# Lattice parameter a, band gap and effective hole mass for a set of crystals of space group P3m1 that contain nitrogen

We calculated the lattice parameter a, band gap and effective hole mass for 10 crystals of space group P3m1 that contain nitrogen and collected the results in the table below. The method was LAK, and the program was VASP. Note for beginners: the mean atomic mass was obtained from the chemical formula alone, not from the calculations.

| crystal | a (Å) | band gap (eV) | hole mass (mₑ) | mean atomic mass (u) |
|---|---|---|---|---|
| AlBN2 | 2.8701 | 5.37 | 0.8 | 16 |
| ZnSiN2 | 3.0677 | 1.38 | 0.8 | 30 |
| InBN2 | 3.1146 | 1.33 | 0.4 | 38 |
| ScBN2 | 3.1341 | 2.64 | 1.5 | 21 |
| YScAlN3 | 3.2128 | 0.95 | 0.4 | 34 |
| AlBAsN | 3.2661 | 1.02 | 0.3 | 32 |
| InAlN2 | 3.3368 | 1.62 | 0.5 | 42 |
| Sc2BN3 | 3.3616 | 1.96 | 2.1 | 24 |
| GaIn3N4 | 3.4990 | 0.47 | 0.2 | 59 |
| ScIn3N4 | 3.5829 | 1.04 | 0.4 | 56 |

Next we compared the mean atomic mass with the lattice parameter a. Crystals with a higher mean atomic mass mostly had a larger lattice parameter a as well, though not in every case. Not all crystals followed this. Compared with Sc2BN3, InBN2 had a higher mean atomic mass, 38 u against 24 u, and still a smaller lattice parameter a, 3.1146 Å against 3.3616 Å. The largest lattice parameter a in the table belonged to ScIn3N4, with 3.5829 Å, and the smallest to AlBN2, with 2.8701 Å. The 4 crystals that contain indium had a mean lattice parameter a of 3.3833 Å. For the other crystals the mean was 3.1521 Å.